# Net spin moment per atom and degree of spin polarisation near the Fermi level computed for a set of crystals that contain silicon

The table lists 7 crystals that contain silicon with their net spin moment per atom and degree of spin polarisation near the Fermi level. We calculated these values with PW91, using GPAW 26.7.0. All structures had been relaxed with PBEsol before these calculations. The calculations do not produce the mean atomic mass. We obtain it from the formula of each crystal.

```
crystal      structure  mean atomic mass (u)  net moment per atom (μB)  degree of spin polarisation (%)
YMnSi           P4/nmm                    57                      0.60                               40
MnCo2Si        Heusler                    50                      1.25                               99
ZrCoNiSi2        I-4m2                    53                      0.10                               11
MnSi             P2_13                    42                      0.47                               44
Ti3Co3SiGe2      P-62m                    55                      0.03                                5
MnFePdSi         F-43m                    61                      1.22                               52
HfCoNiSi2        I-4m2                    70                      0.08                                6
```

The degree of spin polarisation near the Fermi level spans from 5 % for Ti3Co3SiGe2 to 99 % for MnCo2Si. Crystals with a higher degree of spin polarisation near the Fermi level tend to have a larger net spin moment per atom. The trend is not strict. MnSi and YMnSi run against this trend. MnSi has the higher degree of spin polarisation near the Fermi level (44 % against 40 %). Yet its net spin moment per atom is smaller (0.47 μB against 0.60 μB). The mean degree of spin polarisation near the Fermi level is 59 % over the 4 crystals that contain manganese. It is 7 % over the remaining crystals.